Calculated distance to the site's neighbours, change in volume per atom and gap between filled and empty levels for point defects in crystals that contain oxygen

The table lists distance to the site's neighbours, change in volume per atom and gap between filled and empty levels for 8 point defects in crystals that contain oxygen, calculated with PBEsol in the unnamed code.

| crystal | crystal structure | defect | mean distance to neighbours (Å) | change in volume (%) | gap between filled and empty levels (eV) |
|---|---|---|---|---|---|
| SiO2 | P4_12_12 | H-doped, cell of 48 atoms | 1.800 | 3.0 | 1.166 |
| Na2GaCoO4 | C2/m | N-doped, cell of 32 atoms | 1.892 | 0.5 | 0.398 |
| Mg2HfGeO6 | R3 | Al-doped, cell of 40 atoms | 1.943 | -1.8 | 0.000 |
| ScAl2InO6 | R3 | Ti-doped, cell of 40 atoms | 2.012 | 1.7 | 0.000 |
| BiFeO3 | R3c | Rh-doped, cell of 40 atoms | 2.089 | -1.8 | 0.690 |
| GeO2 | P4_2/mnm | Pb-doped, cell of 24 atoms | 2.095 | 6.1 | 0.889 |
| Ca2SiO4 | I4/mmm | 5% Se | 2.309 | 8.4 | 3.839 |
| Gd2O3 | Ia-3 | Ca-doped, cell of 40 atoms | 2.366 | -0.3 | 0.000 |

In most pairs, the crystal with the larger change in volume per atom also has the larger gap between filled and empty levels. Ti-doped ScAl2InO6 and Rh-doped BiFeO3 go against this. The change in volume per atom is 1.7 % for Ti-doped ScAl2InO6 and -1.8 % for Rh-doped BiFeO3, while the gap between filled and empty levels is 0.000 eV for Ti-doped ScAl2InO6 and 0.690 eV for Rh-doped BiFeO3, so Ti-doped ScAl2InO6 has the smaller gap between filled and empty levels despite its larger change in volume per atom.